Computed density of states near the Fermi level, formation energy and volume per atom of selected crystals that contain cadmium

Values of density of states near the Fermi level, formation energy and volume per atom were computed with PBEsol in GPAW for 14 crystals that contain cadmium. They are listed below. The column of mean atomic mass is derived from the formula of each crystal rather than calculated.

```json
[
  {"crystal": "Ca4Li2ZnCd (R-3m)", "DOS within 0.2 eV of the Fermi level (states/eV per atom)": 0.97, "mean atomic mass (u)": 44.00, "formation energy (eV/atom)": -0.138, "volume per atom (Å³)": 26.87},
  {"crystal": "CdSnAsP (R3m)", "DOS within 0.2 eV of the Fermi level (states/eV per atom)": 0.24, "mean atomic mass (u)": 84.25, "formation energy (eV/atom)": 0.005, "volume per atom (Å³)": 26.68},
  {"crystal": "CaCd2BiAs (P3m1)", "DOS within 0.2 eV of the Fermi level (states/eV per atom)": 0.05, "mean atomic mass (u)": 109.76, "formation energy (eV/atom)": -0.431, "volume per atom (Å³)": 26.45},
  {"crystal": "Cd3SnTe2Se2 (C2/m)", "DOS within 0.2 eV of the Fermi level (states/eV per atom)": 0.13, "mean atomic mass (u)": 108.64, "formation energy (eV/atom)": -0.370, "volume per atom (Å³)": 25.36},
  {"crystal": "Sr2InCdHg4 (R-3m)", "DOS within 0.2 eV of the Fermi level (states/eV per atom)": 0.42, "mean atomic mass (u)": 150.60, "formation energy (eV/atom)": -0.438, "volume per atom (Å³)": 25.33},
  {"crystal": "Cd4AuRh (I422)", "DOS within 0.2 eV of the Fermi level (states/eV per atom)": 0.22, "mean atomic mass (u)": 124.92, "formation energy (eV/atom)": -0.134, "volume per atom (Å³)": 19.69},
  {"crystal": "CdAg2Sn (Heusler)", "DOS within 0.2 eV of the Fermi level (states/eV per atom)": 0.31, "mean atomic mass (u)": 111.72, "formation energy (eV/atom)": 0.038, "volume per atom (Å³)": 19.61},
  {"crystal": "Ga2Cd4AgIr (R3m)", "DOS within 0.2 eV of the Fermi level (states/eV per atom)": 0.40, "mean atomic mass (u)": 111.15, "formation energy (eV/atom)": 0.005, "volume per atom (Å³)": 19.30},
  {"crystal": "ScTaCd2As2 (F222)", "DOS within 0.2 eV of the Fermi level (states/eV per atom)": 0.76, "mean atomic mass (u)": 100.09, "formation energy (eV/atom)": -0.130, "volume per atom (Å³)": 18.41},
  {"crystal": "CaCdPd2 (Heusler)", "DOS within 0.2 eV of the Fermi level (states/eV per atom)": 0.45, "mean atomic mass (u)": 91.33, "formation energy (eV/atom)": -0.525, "volume per atom (Å³)": 18.34},
  {"crystal": "CdRh2Sn (Heusler)", "DOS within 0.2 eV of the Fermi level (states/eV per atom)": 0.62, "mean atomic mass (u)": 109.23, "formation energy (eV/atom)": -0.373, "volume per atom (Å³)": 16.14},
  {"crystal": "Ba2CdOsC6 (Fm-3m)", "DOS within 0.2 eV of the Fermi level (states/eV per atom)": 0.58, "mean atomic mass (u)": 64.94, "formation energy (eV/atom)": 1.713, "volume per atom (Å³)": 15.94},
  {"crystal": "CdCu (P4mm)", "DOS within 0.2 eV of the Fermi level (states/eV per atom)": 0.28, "mean atomic mass (u)": 87.98, "formation energy (eV/atom)": 0.026, "volume per atom (Å³)": 15.48},
  {"crystal": "TiCdSeO2 (P4/mmm)", "DOS within 0.2 eV of the Fermi level (states/eV per atom)": 0.16, "mean atomic mass (u)": 54.25, "formation energy (eV/atom)": -1.654, "volume per atom (Å³)": 15.47}
]
```

The highest density of states near the Fermi level in the table is that of Ca4Li2ZnCd, 0.97 states/eV per atom, and the lowest is that of CaCd2BiAs, 0.05 states/eV per atom. No clear relation between the mean atomic mass and the density of states near the Fermi level can be seen in this table. The mean atomic mass of CaCd2BiAs is 109.76 u and that of CdRh2Sn is 109.23 u, almost equal. Their densities of states near the Fermi level differ clearly, 0.05 states/eV per atom against 0.62 states/eV per atom.